## Calculated minimum direct gap, ionisation energy and electron affinity of films with (010) faces

We start with 18 films with (010) faces. Their minimum direct gap, ionisation energy and electron affinity were calculated with r2SCAN in VASP 6.6.1, and the table shows the results. The structures themselves come from an earlier relaxation with PBEsol, not from the method used for the properties.

<table>
<tr><th>crystal</th><th>crystal structure</th><th>film</th><th>minimum direct gap (eV)</th><th>ionisation energy (eV)</th><th>electron affinity (eV)</th></tr>
<tr><td>SnSiO4(010)</td><td>Pc</td><td>16.0 Å</td><td>3.42</td><td>8.69</td><td>5.4</td></tr>
<tr><td>AlHO2(010)</td><td>Pnma</td><td>5.7 Å</td><td>5.17</td><td>7.53</td><td>2.4</td></tr>
<tr><td>Hf3SiO8(010)</td><td>Cmmm</td><td>9.9 Å</td><td>2.70</td><td>7.45</td><td>4.8</td></tr>
<tr><td>HfTiO4(010)</td><td>P2_12_12</td><td>10.1 Å</td><td>3.24</td><td>7.08</td><td>3.8</td></tr>
<tr><td>Si2N2O(010)</td><td>Cmc2_1</td><td>11.0 Å</td><td>3.81</td><td>6.85</td><td>3.2</td></tr>
<tr><td>CsPbI3(010)</td><td>Pnma</td><td>4.8 Å</td><td>3.52</td><td>6.23</td><td>2.7</td></tr>
<tr><td>Al2InP3(010)</td><td>Imm2</td><td>11.9 Å</td><td>2.00</td><td>5.79</td><td>4.4</td></tr>
<tr><td>MgZn2Cd2Te5(010)</td><td>Imm2</td><td>4.5 Å</td><td>2.51</td><td>5.64</td><td>3.1</td></tr>
<tr><td>Mg2ZnHg2Te5(010)</td><td>Cm</td><td>6.8 Å</td><td>1.82</td><td>5.46</td><td>3.6</td></tr>
<tr><td>CdHg2Te2Se(010)</td><td>–</td><td>14 Å, Se at the surface</td><td>0.65</td><td>5.41</td><td>4.8</td></tr>
<tr><td>GeSnN2(010)</td><td>Ima2</td><td>3.8 Å</td><td>1.40</td><td>5.17</td><td>4.0</td></tr>
<tr><td>In3SbAsP(010)</td><td>Imm2</td><td>4.4 Å</td><td>1.28</td><td>4.97</td><td>3.7</td></tr>
<tr><td>Si2GeSnC2(010)</td><td>Cm</td><td>6.9 Å</td><td>0.61</td><td>4.94</td><td>4.6</td></tr>
<tr><td>Nb2Te3(010)</td><td>C2/m</td><td>3.6 Å</td><td>0.34</td><td>4.79</td><td>4.5</td></tr>
<tr><td>MgSnO2(010)</td><td>P2_1/m</td><td>7.0 Å</td><td>2.12</td><td>4.74</td><td>2.7</td></tr>
<tr><td>GeSnTe2(010)</td><td>Cm</td><td>8.6 Å</td><td>0.71</td><td>4.57</td><td>4.0</td></tr>
<tr><td>NaHO(010)</td><td>P2_1/m</td><td>6.7 Å</td><td>3.35</td><td>4.32</td><td>1.1</td></tr>
<tr><td>Rb4PdPtC4(010)</td><td>C2/m</td><td>8.0 Å</td><td>0.89</td><td>2.48</td><td>1.6</td></tr>
</table>

The minimum direct gap ranges from 0.34 eV for Nb2Te3(010) up to 5.17 eV for AlHO2(010). The minimum direct gap follows the ionisation energy fairly well here. In most pairs of crystals, the one with the higher ionisation energy also has the larger minimum direct gap.

One exception is worth pointing out: CdHg2Te2Se(010) has a higher ionisation energy than NaHO(010) (5.41 eV against 4.32 eV), but its minimum direct gap is smaller, 0.65 eV compared with 3.35 eV. We see a further exception when Nb2Te3(010) is compared with Rb4PdPtC4(010). Here Nb2Te3(010) has the higher ionisation energy, 4.79 eV against 2.48 eV for Rb4PdPtC4(010). Its minimum direct gap, however, is smaller: 0.34 eV for Nb2Te3(010) and 0.89 eV for Rb4PdPtC4(010). Compare AlHO2(010) and Hf3SiO8(010). Their ionisation energy is very similar, 7.53 eV against 7.45 eV, while the minimum direct gap is 5.17 eV for AlHO2(010) and 2.70 eV for Hf3SiO8(010). If we separate out the 7 crystals that contain oxygen, their minimum direct gap averages 3.40 eV, against 1.43 eV for the others.